**Crystals that contain manganese and their bulk modulus, volume per atom and Young's modulus**

Each row of the table is one of 11 crystals that contain manganese. The columns give the bulk modulus, volume per atom and Young's modulus from PET-OMat-S calculations. UPET was used for all of them.

```
crystal,bulk modulus (GPa),volume per atom (Å³),Young's modulus (GPa)
MnFeNiPt (P4mm),178.5,13.1,196.75
Mn2Fe5Pt (Amm2),176.7,12.0,169.45
MnCoNi3Pt3 (Pmmm),174.0,13.0,232.94
MnCo2Ni4Pd (Pmm2),164.2,11.6,206.50
MnFe2CoNi2 (P2/m),162.6,11.7,165.57
MnCoSn2O6 (R3),157.7,12.0,185.94
MnNi2Pt (R-3m),154.7,12.9,182.54
Ba2MnMoO6 (Fm-3m),116.9,14.2,154.46
MnCoTe2S2 (Pm),114.8,17.8,156.69
MnF2 (rutile),81.4,13.8,78.08
KMnAs (P4/nmm),7.4,24.0,24.04
```

The range of the bulk modulus runs from 7.4 GPa for KMnAs to 178.5 GPa for MnFeNiPt. Crystals with a higher Young's modulus mostly have a higher bulk modulus as well. This is a tendency, not a strict rule. One exception is MnCoNi3Pt3 against MnFeNiPt. MnCoNi3Pt3 has the higher Young's modulus (232.94 GPa against 196.75 GPa). Yet its bulk modulus is lower: 174.0 GPa against 178.5 GPa. Split the table into two groups. The 5 crystals that contain nickel average 166.8 GPa in bulk modulus. The rest average 109.1 GPa.